**Calculated net spin moment per atom, density of states near the Fermi level, formation energy and degree of spin polarisation near the Fermi level for crystals of space group Pmmm**

Table of net spin moment per atom, density of states near the Fermi level, formation energy and degree of spin polarisation near the Fermi level for 11 crystals of space group Pmmm. The calculations were done in the unnamed plane-wave code with PBEsol.

| crystal | net moment per atom (μB) | DOS within 0.2 eV of the Fermi level (states/eV per atom) | formation energy (eV/atom) | degree of spin polarisation (%) |
|---|---|---|---|---|
| AlFeNiIr | 0.9 | 0.871 | -0.352 | 54 |
| CoNiPd4Sn2 | 0.2 | 0.784 | -0.333 | 74 |
| MnFeNi3Pd3 | 1.2 | 0.679 | -0.090 | 38 |
| Fe2CoNi5 | 1.3 | 0.646 | -0.074 | 54 |
| Fe2Ni4PdPt | 1.1 | 0.809 | -0.072 | 58 |
| MnFe3Pd2Pt2 | 1.6 | 1.130 | -0.050 | 39 |
| MnFe2Ni4Pd | 1.5 | 0.890 | -0.010 | 59 |
| Fe2Ni4PdIr | 1.2 | 0.908 | 0.005 | 30 |
| Ni3Pd | 0.6 | 1.634 | 0.043 | 79 |
| CoPd | 1.1 | 0.943 | 0.044 | 64 |
| Fe2Ni3Ru3 | 0.8 | 1.094 | 0.102 | 2 |

Of all crystals in the table, Fe2Ni3Ru3 has the highest formation energy (0.102 eV/atom) and AlFeNiIr the lowest formation energy (-0.352 eV/atom). There is a general tendency for a higher density of states near the Fermi level to come with a higher formation energy. AlFeNiIr and Fe2CoNi5 don't fit this. The density of states near the Fermi level of AlFeNiIr is higher (0.871 states/eV per atom vs. 0.646 states/eV per atom), but its formation energy of -0.352 eV/atom is lower than the -0.074 eV/atom of Fe2CoNi5.